This table covers 13 crystals of four elements. It gives their formation energy and maximum atomic spin moment, calculated with PBE+U. The program was VASP. Unlike the other columns, the mean atomic mass follows from the formula.

| crystal | structure | mean atomic mass (u) | formation energy (eV/atom) | max. spin moment of an atom (μB) |
|---|---|---|---|---|
| Eu2Ni4PtB3 | P4/mbm | 76.62 | -0.20 | 6.7 |
| Cr3NiAg2O8 | R-3m | 39.89 | -1.55 | 2.8 |
| VCo2MoO8 | C2/m | 32.73 | -1.70 | 2.8 |
| CrSnBO5 | P3_121 | 32.69 | -2.02 | 1.1 |
| Gd3AlSe2S4 | Cmc2_1 | 78.49 | -2.04 | 6.9 |
| MgNiB3O7 | Cmme | 18.95 | -2.42 | 1.4 |
| Cr2Al2Bi2O9 | Pbam | 47.99 | -2.50 | 2.9 |
| HfV2SnO8 | I-42m | 43.92 | -2.57 | 1.1 |
| Al2GaCoO6 | R3 | 27.86 | -2.58 | 0.0 |
| Sr2LaMn3O7 | Pmmm | 45.46 | -2.65 | 4.3 |
| RbNiBiF6 | Imma | 51.90 | -2.69 | 1.8 |
| Y2CoGe2O8 | P1 | 39.23 | -2.78 | 2.7 |
| Eu2TaAlO6 | Fm-3m | 60.78 | -3.46 | 6.7 |

No consistent relation between the formation energy and the maximum atomic spin moment appears in this set.